# Longitudinal speed of sound, transverse speed of sound, shear modulus and elastic constant C33 of crystals that contain molybdenum: calculated values

For 15 crystals that contain molybdenum, the longitudinal speed of sound, transverse speed of sound, shear modulus and elastic constant C33 given here were obtained from calculations with SevenNet-0, performed in SevenNet 0.13.0.

| crystal | structure | longitudinal speed of sound (km/s) | transverse speed of sound (km/s) | shear modulus (GPa) | C33 (GPa) |
|---|---|---|---|---|---|
| BeMoO4 | I-4 | 6.73 | 3.159 | 22.9 | 94 |
| NbMo2 | I4/mmm | 5.34 | 1.907 | 34.3 | 249 |
| CoCuMo2 | P4/mmm | 6.01 | 2.019 | 40.5 | 450 |
| TiNb2Co8Mo | P3m1 | 5.57 | 2.337 | 48.5 | 291 |
| NbPt6Mo | P-6m2 | 4.15 | 1.665 | 49.3 | 322 |
| NbCo6Mo | P-6m2 | 5.67 | 2.344 | 52.2 | 316 |
| RhIr2Mo | P3m1 | 4.72 | 1.865 | 57.0 | 411 |
| CrMoN2 | P3m1 | 7.28 | 2.958 | 65.7 | 685 |
| Co3Ni3Mo2 | P4mm | 6.03 | 2.796 | 75.0 | 313 |
| Al2RuMo5 | P-4m2 | 6.30 | 2.966 | 75.8 | 398 |
| Zr3MoN4 | P-6m2 | 6.75 | 3.220 | 78.6 | 433 |
| HfW2MoN2 | P4mm | 5.11 | 2.362 | 81.8 | 424 |
| HfTi2MoN4 | P4mm | 6.62 | 3.130 | 84.2 | 397 |
| TaMoN2 | P-3m1 | 6.74 | 3.346 | 134.1 | 811 |
| W2MoC3 | P-6m2 | 6.56 | 3.237 | 137.5 | 776 |

Of all the entries, W2MoC3 shows the highest shear modulus (137.5 GPa), while BeMoO4 shows the lowest shear modulus (22.9 GPa). A higher shear modulus is, for the most part, accompanied by a higher elastic constant C33. Co3Ni3Mo2 and CoCuMo2 do not follow the tendency. The shear modulus is 75.0 GPa for Co3Ni3Mo2 and 40.5 GPa for CoCuMo2, so higher for Co3Ni3Mo2, while the elastic constant C33 of Co3Ni3Mo2 (313 GPa) is lower than that of CoCuMo2 (450 GPa). On average, the shear modulus is 46.1 GPa for the 4 crystals that contain niobium and 77.6 GPa for the others.